I calculated the density of states near the Fermi level and work function of 9 sheets that contain sulfur with LDA in SIESTA and list the results in the table below. For the crystal structures, I relied on a prior relaxation performed with r2SCAN+D3(BJ).

\begin{tabular}{lrrr}
\hline
crystal & form & DOS within 0.2 eV of the Fermi level (states/eV per atom) & work function (eV) \\
\hline
TaS2 & 3 layers & 0.794 & 6.306 \\
NbMoS4 & 2 layers & 0.530 & 6.229 \\
NbW2S6 & 2 layers & 0.332 & 6.009 \\
NbSnSeS3 & single layer & 0.211 & 5.656 \\
Nb2PdSe2S4 & single layer & 0.177 & 5.573 \\
ZrHfTaS6 & 2 layers & 0.338 & 5.513 \\
HfTaSe2S2 & 2 layers & 0.374 & 5.356 \\
HfTaTe2S2 & 2 layers & 0.511 & 4.934 \\
ReMoS4 & 2 layers & 0.597 & 4.522 \\
\hline
\end{tabular}

No consistent trend links the density of states near the Fermi level to the work function among these crystals. Averaged over the 3 crystals that contain selenium, the density of states near the Fermi level is 0.254 states/eV per atom. The remaining crystals average 0.517 states/eV per atom. The density of states near the Fermi level ranges from 0.177 states/eV per atom for Nb2PdSe2S4 to 0.794 states/eV per atom for TaS2.